## Log entry: minimum optical phonon frequency, maximum zone-centre phonon frequency without LO shift and mean nearest-neighbour distance of crystals of space group P3m1

The table holds 6 crystals of space group P3m1 with their minimum optical phonon frequency, maximum zone-centre phonon frequency without LO shift and mean nearest-neighbour distance, all calculated with PET-OMat-S using UPET.

| crystal | min. optical phonon at Γ (cm⁻¹) | max. phonon at Γ, no LO shift (cm⁻¹) | mean nearest-neighbour distance (Å) |
|---|---|---|---|
| YGaP2 | 24 | 332.20 | 2.479 |
| Nb3VC2 | 63 | 622.66 | 2.155 |
| LuCuIN | 38 | 556.22 | 2.187 |
| Mn3Cu2PtSb3 | 46 | 193.12 | 2.651 |
| MgCu3O4 | 55 | 564.29 | 1.960 |
| AlInB2N4 | 46 | 1231.06 | 1.702 |

I get the smallest mean nearest-neighbour distance for AlInB2N4 (1.702 Å) and the largest mean nearest-neighbour distance for Mn3Cu2PtSb3 (2.651 Å). The mean nearest-neighbour distance and the maximum zone-centre phonon frequency without LO shift tend to move in opposite directions in this table, although a few rows break the pattern. One exception is Nb3VC2: its mean nearest-neighbour distance is larger than that of MgCu3O4 (2.155 Å against 1.960 Å), yet its maximum zone-centre phonon frequency without LO shift is higher (622.66 cm⁻¹ against 564.29 cm⁻¹).